Here we list 12 crystals that contain germanium together with their minimum direct gaps. The values are results of LDA calculations that we run in FLEUR. We relax the crystal structures with r2SCAN+rVV10 before these calculations. We take the mean atomic mass from the formula, not from the calculations.

\begin{tabular}{lrr}
\hline
crystal & mean atomic mass (u) & minimum direct gap (eV) \\
\hline
Sc4GeTe7 (P-3m1) & 95.47 & 1.0 \\
GeSb4Te6S (P-3m1) & 113.11 & 0.2 \\
Zn3GeO4 (R3m) & 41.60 & 0.6 \\
Ge3SnTeSe3 (Pm) & 87.64 & 0.6 \\
GeBi2Sb2Te7 (P3m1) & 135.61 & 0.4 \\
Ge4TeSe2S (Pm) & 76.02 & 0.8 \\
Sc2Ge2Te5 (P-3m1) & 97.02 & 0.8 \\
Sc2Ge2Se5 (P-3m1) & 70.00 & 0.7 \\
Ge2TeSe (Pmn2\_1) & 87.96 & 0.5 \\
GeF2 (P2\_12\_12\_1) & 36.88 & 4.2 \\
GeH2 (P2\_12\_12\_1) & 24.88 & 1.3 \\
GeBi2Te4 (R3m) & 143.00 & 0.4 \\
\hline
\end{tabular}

The table shows a tendency for mean atomic mass to fall where minimum direct gap rises. Compare Sc4GeTe7 with Zn3GeO4: Sc4GeTe7 has the larger minimum direct gap, 1.0 eV against 0.6 eV, while its mean atomic mass of 95.47 u is higher than the 41.60 u of Zn3GeO4. A mean minimum direct gap of 0.6 eV holds for the 8 crystals that contain tellurium, against 1.7 eV for the remaining ones. These results say nothing about whether every crystal here can actually be made. Some exist only on paper.